Density, volume per atom and formation energy for crystals of the ReO3 type

We calculated the density, volume per atom and formation energy of 6 crystals of the ReO3 type. The method was PBEsol, and the program was the unnamed code. The results are in the table.

| crystal | density (g/cm³) | volume per atom (Å³) | formation energy (eV/atom) |
|---|---|---|---|
| Na3P | 1.0 | 40.7 | −0.20 |
| MoS3 | 3.2 | 24.8 | −0.04 |
| WS3 | 4.7 | 24.9 | −0.04 |
| MoSe3 | 4.7 | 29.1 | 0.18 |
| WO3 | 7.0 | 13.7 | −2.18 |
| ReO3 | 7.4 | 13.1 | −1.73 |

We saw a tendency in the table. Where the density was higher, the volume per atom was mostly smaller. The tendency failed for MoSe3 and MoS3. MoSe3 had a higher density (4.7 g/cm³ against 3.2 g/cm³). But its volume per atom of 29.1 Å³ was larger than the 24.8 Å³ of MoS3. Heavier atoms made MoSe3 the denser crystal. Their mean mass was 83.22 u, against 48.03 u for MoS3. The larger volume per atom of MoSe3 did not outweigh this. Density is mean atomic mass over volume per atom. Na3P had the largest volume per atom in the table, 40.7 Å³. ReO3 had the smallest, 13.1 Å³.